Calculated maximum shift of a host atom, outward shift of the neighbours and maximum gap near the Fermi level for point defects in crystals that contain indium

For 9 point defects in crystals that contain indium, the maximum shift of a host atom, outward shift of the neighbours and maximum gap near the Fermi level given below were calculated with PBEsol using VASP.

\begin{tabular}{lrrrrr}
\hline
crystal & crystal structure & defect & max. shift of a host atom (Å) & mean outward shift of neighbours (Å) & max. gap near the Fermi level (eV) \\
\hline
Al2Ga3InN6 & Cm & Al vacancy (site 2 of 2), cell of 35 atoms & 0.3 & 0.2 & 1.2 \\
Mg2Al3InO8 & R-3m & In-on-Al antisite, cell of 28 atoms & 0.2 & 0.2 & 3.2 \\
AlInO3 & R3c & In-on-Al antisite, cell of 40 atoms & 0.2 & 0.2 & 2.4 \\
Y2Sc2InN5 & Cm & In-on-Sc antisite (site 2 of 2), cell of 30 atoms & 0.1 & 0.1 & 1.2 \\
AlInAs2 & R3m & Al-on-As antisite (next to 1 Al and 3 In), cell of 28 atoms & 0.2 & 0.0 & 0.2 \\
YScInN3 & P3m1 & In-on-Y antisite, cell of 24 atoms & 0.0 & 0.0 & 1.2 \\
YSc2InN4 & Pmm2 & Sc-on-Y antisite, +2\% biaxial strain in the (001) plane, cell of 32 atoms & 0.1 & -0.1 & 0.7 \\
AlGa2InSb4 & Pmm2 & Al-on-In antisite, −2.25\% biaxial strain in the (100) plane, cell of 32 atoms & 0.1 & -0.1 & 0.2 \\
InAlSb2 & P-4m2 & Sb vacancy, cell of 31 atoms & 0.7 & -0.2 & 0.4 \\
\hline
\end{tabular}

The outward shift of the neighbours and the maximum gap near the Fermi level tend to rise together: a larger outward shift of the neighbours usually means a larger maximum gap near the Fermi level. The Al-on-As antisite in AlInAs2 and the Sc-on-Y antisite in YSc2InN4 go against this tendency: the Al-on-As antisite in AlInAs2 has the larger outward shift of the neighbours (0.0 Å against -0.1 Å), yet its maximum gap near the Fermi level, 0.2 eV, is smaller than that of the Sc-on-Y antisite in YSc2InN4, 0.7 eV.